Computed Fermi velocity, maximum atomic spin moment and density for crystals of space group P4/mmm

The table that follows reports the Fermi velocity, maximum atomic spin moment and density of 12 crystals of space group P4/mmm, each calculated with PBE in VASP.

| crystal | mean Fermi velocity (×10⁵ m/s) | max. spin moment of an atom (μB) | density (g/cm³) |
|---|---|---|---|
| CuHg2Ru | 3.978 | 1.08 | 13.77 |
| Fe2PdPt | 4.579 | 2.95 | 12.33 |
| TaNbCo2 | 3.144 | 1.43 | 11.14 |
| TaVN2 | 4.745 | 1.06 | 10.81 |
| TaCrC2 | 3.394 | 2.23 | 10.31 |
| Nb2FeRu | 3.203 | 1.67 | 9.32 |
| GaCo2Sn | 4.600 | 0.74 | 9.16 |
| V2FeRu | 2.238 | 1.47 | 8.38 |
| Mn2ZnPd | 4.705 | 3.67 | 8.02 |
| FeGe2 | 2.490 | 0.19 | 7.55 |
| MnAl2Fe | 2.420 | 2.17 | 5.52 |
| NiSnPF | 2.319 | 0.71 | 5.43 |

The maximum atomic spin moment does not follow the Fermi velocity in any evident way across this set. The values of the maximum atomic spin moment span from 0.19 μB, found for FeGe2, to 3.67 μB, found for Mn2ZnPd. With an almost equal Fermi velocity, 4.745 ×10⁵ m/s for TaVN2 and 4.705 ×10⁵ m/s for Mn2ZnPd, the two crystals still differ clearly in their maximum atomic spin moment: 1.06 μB against 3.67 μB.